The table lists the net spin moment per atom, degree of spin polarisation near the Fermi level and density of states near the Fermi level of 12 crystals that contain cobalt. All values were calculated with PBEsol in VASP.

| crystal | structure | net moment per atom (μB) | degree of spin polarisation (%) | DOS within 0.2 eV of the Fermi level (states/eV per atom) |
|---|---|---|---|---|
| Al4CoPtIr2 | Cmmm | 0.11 | 1.9 | 0.37 |
| Co3IrSi3Ge | Pm | 0.05 | 22.2 | 0.46 |
| Y2CoNiO6 | P4mm | 0.04 | 42.3 | 0.47 |
| Co5Si3Ge2 | P4/mmm | 0.26 | 26.0 | 0.64 |
| Co2SO | P3m1 | 0.45 | 4.0 | 0.88 |
| FeCoTe2 | Imm2 | 0.38 | 8.4 | 0.90 |
| CoPdPt | Imm2 | 0.88 | 53.8 | 0.93 |
| MnFe2Co | Immm | 1.95 | 27.6 | 1.00 |
| InCo3NiCu3 | P-6m2 | 0.61 | 63.1 | 1.02 |
| Co2Rh | P-3m1 | 1.14 | 8.1 | 1.06 |
| FeCo2Ni4Pt | P-4m2 | 1.11 | 61.5 | 1.06 |
| Co7Cu | P4/mmm | 1.43 | 73.9 | 1.13 |

The lowest density of states near the Fermi level belongs to Al4CoPtIr2 (0.37 states/eV per atom). The highest belongs to Co7Cu (1.13 states/eV per atom). The net spin moment per atom and the density of states near the Fermi level tend to rise together. A larger net spin moment per atom usually goes with a higher density of states near the Fermi level. MnFe2Co and FeCo2Ni4Pt go against this trend. MnFe2Co has the larger net spin moment per atom of the two, 1.95 μB against 1.11 μB. Yet its density of states near the Fermi level is lower: 1.00 states/eV per atom against 1.06 states/eV per atom.

Whether every crystal here can be made is not shown by these calculations. Some have only been described on paper.